The following table holds the defect formation energy and density of states near the Fermi level of 9 point defects in crystals that contain selenium. The values come from calculations in Quantum ESPRESSO 7.5 with PBE.

| crystal | crystal structure | defect | defect formation energy (eV) | DOS within 0.4 eV of the Fermi level (states/eV per atom) |
|---|---|---|---|---|
| Mg4P2Se | P4/mmm | P vacancy, cell of 27 atoms | 0.14 | 0.2 |
| TiSnSeS3 | Ima2 | Sn vacancy, cell of 23 atoms | 2.34 | 0.2 |
| PtTeSe | P3m1 | Se vacancy, cell of 26 atoms | 1.48 | 0.4 |
| Cu2SeS | P3m1 | S vacancy (site 1 of 3), cell of 35 atoms | 0.96 | 0.4 |
| Cu2SeO | P-4m2 | Se interstitial, cell of 33 atoms | 1.28 | 0.4 |
| CdPd5Se | P4/mmm | Se-on-Cd antisite, cell of 28 atoms | 1.63 | 0.5 |
| PdSe2 | Pa-3 | Se-on-Pd antisite, cell of 24 atoms | 1.23 | 0.5 |
| CsFeSe2 | Immm | Cs vacancy, cell of 31 atoms | 2.31 | 0.6 |
| KNi2Se2 | I4/mmm | Ni vacancy, cell of 24 atoms | 0.16 | 1.1 |

The Sn vacancy in TiSnSeS3 shows the highest defect formation energy in the table, 2.34 eV. The lowest defect formation energy, 0.14 eV, belongs to the P vacancy in Mg4P2Se. In this set, the defect formation energy does not follow the density of states near the Fermi level in any clear way.

Only neutral defects are considered. Atoms removed or added are exchanged with the pure elements.